## Table of mean nearest-neighbour distance, formation energy and elastic constant C13, crystals that contain lithium

For 8 crystals that contain lithium, mean nearest-neighbour distance, formation energy and elastic constant C13 were computed. The method was PBEsol, and the program was the unnamed code. The table shows the results.

```
crystal             mean nearest-neighbour distance (Å)  formation energy (eV/atom)  C13 (GPa)
LiMgBi (P4/nmm)                                   2.886                     -0.4023       21.9
Li4CuAuSb2 (R3m)                                  2.715                     -0.4875       22.2
LiTi2 (P6_3/mmc)                                  2.634                      0.4248       52.0
Li5MoAs2N (P4/mmm)                                2.206                     -0.5018       28.1
LiPbN (P4_2/mmc)                                  2.126                      0.1872       50.6
Li4TaNbVBiO12 (R3)                                1.908                     -2.2239       66.9
Li2NbVO6 (R-3)                                    1.904                     -2.4249       90.6
LiAlO2 (P4_12_12)                                 1.806                     -2.7546       70.4
```

The elastic constant C13 is highest for Li2NbVO6 (90.6 GPa) and lowest for LiMgBi (21.9 GPa). Where the mean nearest-neighbour distance is larger, the elastic constant C13 is mostly lower. Compare LiTi2 and Li5MoAs2N. For LiTi2, the mean nearest-neighbour distance is 2.634 Å, for Li5MoAs2N it is 2.206 Å. So the mean nearest-neighbour distance of LiTi2 is larger. But the elastic constant C13 of LiTi2, 52.0 GPa, is higher than that of Li5MoAs2N, 28.1 GPa. The mean elastic constant C13 is 76.0 GPa for the 3 crystals that contain oxygen. It is 35.0 GPa for the rest.